We calculated the distance to the site's neighbours and change in volume per atom of 8 point defects in crystals that contain carbon. The method was SevenNet-l3i5, and the program was SevenNet 0.13.0.

| crystal | crystal structure | defect | mean distance to neighbours (Å) | change in volume (%) |
|---|---|---|---|---|
| Ta3Nb3Ru2C4 | P-3m1 | 25% Ge | 2.97 | 0.91 |
| Zr3C2N | P-31m | S-doped, cell of 36 atoms | 2.49 | 1.61 |
| Hf4Nb2CN5 | P3m1 | 16.7% Sn | 2.36 | 1.54 |
| TiTa2C3 | C2/m | O-doped, −0.75% biaxial strain in the (11-20) plane, cell of 24 atoms | 2.32 | 0.12 |
| HfNbCN | R3m | Mo-doped, cell of 28 atoms | 2.23 | −0.13 |
| Ti4CN3 | R-3m | 8.33% O | 2.20 | 0.31 |
| Si3SnC4 | P3m1 | B-doped, cell of 32 atoms | 2.09 | 0.33 |
| Si5Ge3SnC3 | P3m1 | 6.67% Al | 1.98 | −0.35 |

The change in volume per atom generally increases with the distance to the site's neighbours. This holds for most, though not necessarily all, of the crystals. The trend does not hold for O-doped TiTa2C3 and B-doped Si3SnC4. O-doped TiTa2C3 has a larger distance to the site's neighbours than B-doped Si3SnC4 (2.32 Å and 2.09 Å). Its change in volume per atom of 0.12 % is still smaller than the 0.33 % of B-doped Si3SnC4. The change in volume per atom of S-doped Zr3C2N is the largest in this set, at 1.61 %. At the other end, Si5Ge3SnC3 with 6.67% Al has a change in volume per atom of −0.35 %.